**Table of mean nearest-neighbour distance and density for crystals that contain sodium**

PET-OMAD-S calculations in UPET 0.3.1 gave the mean nearest-neighbour distance and density listed here for 19 crystals that contain sodium. The mean atomic mass is not a calculated result but follows from the formula.

```
crystal        structure  mean atomic mass (u)  mean nearest-neighbour distance (Å)  density (g/cm³)
NaHg                R-3m                 111.8                                 3.18              7.5
Na2ScBiSb         P4/nmm                  84.3                                 3.04              4.7
Na2CdSnSe4          C2/m                  74.1                                 2.78              5.2
Na3LiI4            P-43m                  72.9                                 2.87              3.0
NaYAsBr              R3m                  66.7                                 2.88              4.2
NaGa4             I4/mmm                  60.4                                 2.67              5.1
Na3PSe4            I-43m                  52.0                                 2.50              3.7
Na2LiGa3Se3S3       P31m                  49.6                                 2.58              4.3
NaYS2               R-3m                  44.0                                 2.77              3.3
NaSrLiGeS4           I-4                  39.8                                 2.42              3.1
NaLi2Sb          Heusler                  39.7                                 2.93              3.4
NaNbN2              R-3m                  36.0                                 2.20              5.0
NaBeAs          P6_3/mmc                  35.6                                 2.51              3.2
K5Na3O4            P-43m                  27.4                                 2.62              2.4
K3NaS2O8           P-3m1                  23.7                                 1.81              2.7
Na6CS               Pmmm                  22.8                                 2.59              1.4
Na2SiO3           Cmc2_1                  20.3                                 1.85              2.6
NaCdC12           P6/mmm                  20.0                                 1.69              2.5
NaH2N               Fddd                   9.8                                 1.38              1.4
```

Crystals with a higher mean atomic mass mostly have a higher density as well. Na3LiI4 and NaNbN2 are an exception. With 72.9 u against 36.0 u, Na3LiI4 has the higher mean atomic mass, yet its density of 3.0 g/cm³ is lower than the 5.0 g/cm³ of NaNbN2. Na3LiI4 is less dense than NaNbN2 despite its heavier atoms, because they take up more room (40.599 Å³ per atom against 11.839 Å³).